Calculated minimum direct gaps for 15 crystals that contain oxygen (PBE, VASP). The mean atomic mass is not a calculated result but follows from the formula.

```
crystal,mean atomic mass (u),minimum direct gap (eV)
HfSiGe2O8 (C2),40,4.225
CsLiNb2O6 (R3m),42,3.054
NaLiTa2O6 (R32),49,3.022
Al4Bi2O9 (Pbam),45,2.838
TiSnO4 (P2_1),38,2.750
SiSb12O20 (I23),55,2.653
SiGeSn2O8 (R3m),39,2.217
Ti3Bi4O12 (I4/mmm),62,2.169
SnPb2O4 (P4_2/mbc),85,2.148
LuInO3 (P6_3/mmc),68,2.132
KAgN2O4 (Cm),30,2.123
HfSiSn2O8 (C2/m),48,2.109
NaNbBi2O6 (P4mm),63,1.832
InBO3 (Pmmn),35,1.808
KScSn2O6 (Amm2),42,1.690
```

Sorting by mean atomic mass does not put the minimum direct gap in any recognisable order. HfSiGe2O8 has the largest minimum direct gap, at 4.225 eV. KScSn2O6 has the smallest, at 1.690 eV.